**A table of mean nearest-neighbour distance and density for crystals of space group P3m1**

For 8 crystals of space group P3m1, the table gives the mean nearest-neighbour distance and density. These are calculated values, obtained with GFN1-xTB in tblite 0.8.0. The mean atomic mass is not a result of the calculations. It follows directly from the formula.

| crystal | mean nearest-neighbour distance (Å) | density (g/cm³) | mean atomic mass (u) |
|---|---|---|---|
| AlB3N4 | 1.5962 | 3.311 | 14.4 |
| SiC3 | 1.6676 | 3.225 | 16.0 |
| TaSi4C5 | 1.9399 | 4.972 | 35.3 |
| AlGaAsP | 2.4319 | 3.750 | 50.7 |
| In3BN4 | 1.9814 | 5.929 | 51.4 |
| AlIn2BAs4 | 2.3572 | 5.400 | 70.9 |
| TaW2MoS8 | 2.4324 | 7.282 | 75.1 |
| Ga3InAs4 | 2.4859 | 5.315 | 78.0 |

The mean nearest-neighbour distance is largest for Ga3InAs4, with 2.4859 Å, and smallest for AlB3N4, with 1.5962 Å. If you sort the crystals by mean nearest-neighbour distance, the mean atomic mass mostly increases along with it, though a few crystals break the pattern. Compare AlGaAsP and In3BN4. The mean nearest-neighbour distance is larger for AlGaAsP (2.4319 Å against 1.9814 Å), but the mean atomic mass of AlGaAsP is lower (50.7 u against 51.4 u), contrary to the trend.